# Point defects in crystals that contain phosphorus: calculated defect formation energy, outward shift of the neighbours and maximum shift of a host atom

Calculations were carried out with MACE at the MACE-MPA-0 level for 10 point defects in crystals that contain phosphorus. The defect formation energy, outward shift of the neighbours and maximum shift of a host atom obtained are listed below.

```
crystal,crystal structure,defect,defect formation energy (eV),mean outward shift of neighbours (Å),max. shift of a host atom (Å)
In2BAsP2,I-4m2,"In-on-As antisite, cell of 30 atoms",0.83,0.105,0.40
In2SbP,R3m,"Sb-on-P antisite, cell of 28 atoms",0.03,0.216,0.27
GaIn5Sb2P4,C222,"Sb-on-P antisite, cell of 24 atoms",0.36,0.187,0.21
GaB4P5,Cm,"P-on-B antisite (site 4 of 4), cell of 30 atoms",1.64,0.185,0.20
BP,I-4m2,"P-on-B antisite, +1.5% biaxial strain in the (001) plane, cell of 32 atoms",2.71,0.184,0.18
AlGa2InP4,P-4m2,"In-on-Ga antisite, cell of 32 atoms",0.52,0.130,0.14
Co3Ni3P4,Pmm2,"Ni vacancy (11-fold site), cell of 29 atoms",0.84,0.016,0.14
ZrFe4P2,P4_2/mnm,"Fe-on-Zr antisite, cell of 28 atoms",3.67,-0.026,0.09
Ga3AsP2,Imm2,"Ga-on-As antisite, cell of 30 atoms",1.32,-0.029,0.08
Al5GaAs4P2,Cm,"As-on-P antisite, cell of 36 atoms",0.27,0.070,0.07
```

- Crystals with a larger outward shift of the neighbours tend to have a larger maximum shift of a host atom as well.
- The P-on-B antisite in GaB4P5 goes against this: its outward shift of the neighbours is larger than that of the In-on-As antisite in In2BAsP2 (0.185 Å against 0.105 Å), yet its maximum shift of a host atom is smaller (0.20 Å against 0.40 Å).
- The mean outward shift of the neighbours is 0.160 Å for the 4 crystals that contain indium and 0.067 Å for those that do not.
- The largest outward shift of the neighbours in the table is found for the Sb-on-P antisite in In2SbP (0.216 Å), and the smallest for the Ga-on-As antisite in Ga3AsP2 (-0.029 Å).

The defects are treated as neutral, and their energies refer to atoms exchanged with the pure elements.